### Data for crystals that contain nitrogen: calculated band gaps

This table collects calculated band gaps for 11 crystals that contain nitrogen. The method throughout is PBE+D3, and the program is VASP 6.6.1. The crystal structures were relaxed beforehand with PBEsol, a different method from the one used for the values here. The mean atomic mass needs no calculation of this kind, since it is fixed by the formula of each crystal.

| crystal | structure | band gap (eV) | mean atomic mass (u) |
|---|---|---|---|
| Si3N4 | P6_3/m | 4.32 | 20.04 |
| Si3N4 | I-43d | 4.11 | 20.04 |
| AlN | wurtzite | 4.13 | 20.49 |
| MgGeN2 | Pna2_1 | 2.80 | 31.24 |
| AlGaPN | P3m1 | 0.00 | 35.42 |
| SiGe5N8 | R-3m | 2.24 | 35.95 |
| ZnGeN2 | R3m | 0.00 | 41.51 |
| Ga2PN | Ima2 | 0.00 | 46.11 |
| GeSnN2 | Ima2 | 0.65 | 54.84 |
| Ga2AsN | R3m | 0.00 | 57.09 |
| Sn3N4 | P6_3/m | 0.15 | 58.88 |

As a rule, crystals with a larger band gap have a lower mean atomic mass, though the tendency is not strict. GeSnN2 and AlGaPN show an exception. The band gap is larger for GeSnN2 (0.65 eV, against 0.00 eV for AlGaPN), yet the mean atomic mass of GeSnN2 is higher: 54.84 u against 35.42 u. Sn3N4 and ZnGeN2 likewise go against the tendency. Of the two, Sn3N4 has the larger band gap (0.15 eV, compared with 0.00 eV for ZnGeN2), and still its mean atomic mass of 58.88 u is higher than the 41.51 u of ZnGeN2. Of the crystals listed, 3 contain silicon. Their mean band gap is 3.56 eV, while that of the others is 0.97 eV.